Maximum zone-centre phonon frequency without LO shift and static permittivity computed for crystals of two elements

The table below lists the maximum zone-centre phonon frequency without LO shift and static permittivity of 6 crystals of two elements, all calculated with PBEsol+D3(BJ) in VASP.

| crystal | structure | max. phonon at Γ, no LO shift (cm⁻¹) | static relative permittivity |
|---|---|---|---|
| GaP | zinc blende | 368 | 12.31 |
| BN | wurtzite | 1125 | 6.76 |
| TeO3 | R-3c | 808 | 13.99 |
| La2O3 | P-3m1 | 448 | 23.69 |
| RbBr | CsCl type | 91 | 6.58 |
| CaO | rock salt | 293 | 14.66 |

The maximum zone-centre phonon frequency without LO shift is highest for BN (1125 cm⁻¹) and lowest for RbBr (91 cm⁻¹). Across this set, knowing the maximum zone-centre phonon frequency without LO shift of a crystal says little about its static permittivity.